The table covers 12 crystals that contain oxygen. Its columns give the density of states near the Fermi level and mean nearest-neighbour distance, computed with optB88-vdW in VASP 6.6.1. One column is different: the mean atomic mass is taken from the formula, not from the calculations.

| crystal | structure | mean atomic mass (u) | DOS within 0.2 eV of the Fermi level (states/eV per atom) | mean nearest-neighbour distance (Å) |
|---|---|---|---|---|
| CoNiO2 | R-3m | 37.4 | 0.41 | 1.843 |
| Sr3GaO | Pm-3m | 69.7 | 1.01 | 2.769 |
| PtSO | P4/nmm | 81.0 | 0.62 | 2.300 |
| Hf2CO | R-3m | 96.2 | 0.27 | 2.274 |
| Ca3GaO | Pm-3m | 41.2 | 0.75 | 2.577 |
| Y6Al2O | Fm-3m | 67.0 | 0.85 | 2.584 |
| SrCuO2 | P4/mmm | 45.8 | 0.19 | 2.135 |
| CoPtO2 | R-3m | 71.5 | 0.22 | 1.937 |
| MgCu3O4 | P4/mmm | 34.9 | 0.61 | 2.110 |
| SrNiO2 | P4/mmm | 44.6 | 0.64 | 2.094 |
| IrWO4 | Cmmm | 73.3 | 0.29 | 1.986 |
| MoSO | P4/nmm | 48.0 | 0.59 | 2.265 |

Sr3GaO has the highest density of states near the Fermi level in the table, at 1.01 states/eV per atom. SrCuO2 has the lowest density of states near the Fermi level, at 0.19 states/eV per atom. Compare the mean nearest-neighbour distance with the density of states near the Fermi level. In most cases the crystal whose mean nearest-neighbour distance is larger also has the higher density of states near the Fermi level. Hf2CO is an exception. Its mean nearest-neighbour distance is larger than that of SrNiO2 (2.274 Å against 2.094 Å). Yet its density of states near the Fermi level is lower: 0.27 states/eV per atom against 0.64 states/eV per atom. Likewise, compare SrCuO2 with CoNiO2. With 2.135 Å, SrCuO2 has the larger mean nearest-neighbour distance, while CoNiO2 has 1.843 Å. Still, the density of states near the Fermi level of SrCuO2 is lower: 0.19 states/eV per atom, whereas CoNiO2 has 0.41 states/eV per atom. SrCuO2 and MgCu3O4 have almost the same mean nearest-neighbour distance: 2.135 Å and 2.110 Å. Their density of states near the Fermi level differs clearly, 0.19 states/eV per atom against 0.61 states/eV per atom.